The table lists the ionisation energy, surface energy and electron affinity of 19 films that contain oxygen, calculated with PBE in the unnamed code.

```
crystal          crystal structure    film  ionisation energy (eV)  surface energy (J/m²)  electron affinity (eV)
WO3(11-20)                  P6/mmm   8.7 Å                   6.873                    1.3                     6.2
SnO2(0001)                  P3_121   8.5 Å                   7.519                    0.4                     5.7
HfSnO4(010)                   Cmmm  10.4 Å                   6.963                    1.2                     5.7
In2O3(100)                    C2/m  12.9 Å                   6.488                    0.5                     5.6
SrCu2O3(100)                  Pmmn   4.0 Å                   4.490                    0.8                     4.5
PbSbClO2(100)                 Cmcm  11.4 Å                   6.105                    0.4                     4.2
AlGaO3(100)                   C2/m   6.0 Å                   7.159                    0.4                     4.1
MgZn2O3(010)                  Imm2   4.9 Å                   5.829                    0.9                     4.0
MgCoO2(100)                 Pmn2_1   8.2 Å                   3.736                    0.9                     3.7
In2MoO6(001)              P4_2/mnm  19.3 Å                   4.670                    1.1                     3.6
In2WO6(001)               P4_2/mnm   9.6 Å                   4.944                    1.1                     3.5
Mg2ZnO3(001)                  Immm   4.5 Å                   3.908                    2.2                     3.5
CaTiTeO2(11-20)               P3m1   7.3 Å                   4.143                    0.2                     3.3
Ca2PbO4(010)                  Pbam   5.0 Å                   5.051                    1.0                     3.3
NaNbO3(10-11)                  R-3   8.9 Å                   6.407                    0.6                     2.6
NaLaO2(110)               I4_1/amd   5.1 Å                   3.042                    1.2                     1.9
Y2O3(11-20)                  P-3m1   5.5 Å                   3.838                    1.5                     1.7
BaSrO2(11-20)                 R-3m   5.7 Å                   2.624                    1.1                     1.7
CaO(110)                 rock salt   6.8 Å                   3.712                    1.4                     1.5
```

On the whole, the ionisation energy is higher where the electron affinity is larger. The tendency does not hold for SrCu2O3(100) and NaNbO3(10-11). Although SrCu2O3(100) has the larger electron affinity of the two (4.5 eV, 2.6 eV), its ionisation energy of 4.490 eV is lower than the 6.407 eV of NaNbO3(10-11). Likewise, MgCoO2(100) and Ca2PbO4(010) do not follow the pattern. MgCoO2(100) has the larger electron affinity, 3.7 eV against 3.3 eV. Its ionisation energy, however, is lower than the one obtained for Ca2PbO4(010): 3.736 eV compared with 5.051 eV.